The values of volume per atom, density and effective electron mass in this table are calculated, not measured. They come from LDA runs in VASP 6.6.1 for 9 crystals of space group Pnma. Mean atomic masses are taken from the formulas.

```
crystal  volume per atom (Å³)  density (g/cm³)  mean atomic mass (u)  electron mass (mₑ)
CaTiO3                 10.742              4.2                 27.19                 0.7
CaSiO3                  8.917              4.3                 23.23                 0.5
CaZrO3                 12.423              4.8                 35.86                 0.8
CaGeO3                 10.120              5.3                 32.14                 0.6
SbSI                   27.639              5.6                 93.57                 0.3
BiSeCl                 26.177              6.8                107.80                 0.3
CaHfO3                 12.162              7.3                 53.31                 0.8
BiSeBr                 27.845              7.3                122.62                 0.3
BiSeI                  30.588              7.5                138.28                 0.2
```

Where the density is higher, the mean atomic mass is mostly higher too. CaHfO3 has a higher density than BiSeCl, at 7.3 g/cm³ against 6.8 g/cm³. Yet its mean atomic mass is lower, at 53.31 u against 107.80 u. The volume per atom of BiSeCl is 26.177 Å³. For CaHfO3 it is 12.162 Å³. This is why BiSeCl is the less dense of the two despite its heavier atoms. Density is mean atomic mass divided by volume per atom. In the series BiSeCl 6.8 g/cm³, BiSeBr 7.3 g/cm³, BiSeI 7.5 g/cm³, one element moves down its group of the periodic table. The density rises at each step.

With LDA, calculated volumes are usually a little below measured ones. This makes the densities a little too high.